### Computed maximum shift of a host atom and maximum gap near the Fermi level of point defects in crystals that contain indium

We report maximum shift of a host atom and maximum gap near the Fermi level of 10 point defects in crystals that contain indium, all computed with PBEsol using Quantum ESPRESSO 7.5.

| crystal | crystal structure | defect | max. shift of a host atom (Å) | max. gap near the Fermi level (eV) |
|---|---|---|---|---|
| ScInO3 | R-3 | Sc vacancy, cell of 39 atoms | 0.273 | 3.02 |
| InAlN2 | R-3m | Al-on-In antisite, cell of 28 atoms | 0.135 | 2.05 |
| Al2Ga3InN6 | P3m1 | Ar interstitial, cell of 37 atoms | 1.238 | 1.15 |
| Sc4InN5 | R-3m | In-on-Sc antisite (site 2 of 2), cell of 30 atoms | 0.075 | 0.81 |
| AlInO3 | P6_3/mmc | In interstitial, cell of 31 atoms | 1.186 | 0.77 |
| InN | wurtzite | N vacancy, −1.5% biaxial strain in the (0001) plane, cell of 35 atoms | 0.082 | 0.77 |
| KInTe2 | I4/mcm | Te vacancy, cell of 31 atoms | 0.353 | 0.76 |
| Sc5InN6 | P2/m | N vacancy (site 1 of 4), cell of 23 atoms | 0.153 | 0.33 |
| GaInN2 | R3m | In-on-Ga antisite, cell of 28 atoms | 0.157 | 0.23 |
| GaInCu2O4 | P-3m1 | Cu interstitial, cell of 33 atoms | 0.355 | 0.22 |

The maximum shift of a host atom is largest for the Ar interstitial in Al2Ga3InN6, at 1.238 Å, and smallest for the In-on-Sc antisite in Sc4InN5, at 0.075 Å. Maximum shift of a host atom and maximum gap near the Fermi level show no clear relation in this table. Averaged over the 3 crystals that contain aluminium, the maximum shift of a host atom is 0.853 Å. The remaining crystals average 0.207 Å.